Table of Sommerfeld coefficient and maximum lasting d-shell moment for crystals that contain zinc

Calculated Sommerfeld coefficient and maximum lasting d-shell moment for 10 crystals that contain zinc. Method PBEsol+DMFT, program w2dynamics 1.1.5 on the bands of Quantum ESPRESSO 7.5. Structures relaxed beforehand with r2SCAN. DMFT describes the paramagnet at 600 K. Mean atomic mass is not a calculated result. It follows from the formula.

| crystal | Sommerfeld coefficient γ (mJ/(K²·mol of atoms)) | max. lasting moment of a d shell (μB) | mean atomic mass (u) |
|---|---|---|---|
| ZrZnNi4 (F-43m) | 1.78 | 0.072 | 65.2 |
| ZnCuS2 (P3m1) | 1.26 | 0.009 | 48.3 |
| Zn2Ni5Cu (I4/mmm) | 5.35 | 0.279 | 61.0 |
| ZnCr4Ga (P4/nmm) | 4.31 | 0.784 | 57.2 |
| TiZn (CsCl type) | 0.52 | 0.197 | 56.6 |
| Zn2Ni6C (Fm-3m) | 0.38 | 0.020 | 55.0 |
| VZnCu2S4 (I-4) | 4.28 | 1.273 | 46.5 |
| ZnCd2Co6Si3 (Cmmm) | 1.96 | 0.178 | 60.7 |
| ZnCo2Si (P4/mmm) | 1.93 | 0.170 | 52.8 |
| BaZn2Ni (R3m) | 1.84 | 0.040 | 81.7 |

In most rows a larger maximum lasting d-shell moment goes with a larger Sommerfeld coefficient. TiZn and BaZn2Ni go against the trend. Maximum lasting d-shell moment: 0.197 μB and 0.040 μB. Sommerfeld coefficient: 0.52 mJ/(K²·mol of atoms) and 1.84 mJ/(K²·mol of atoms), so the Sommerfeld coefficient of TiZn is smaller.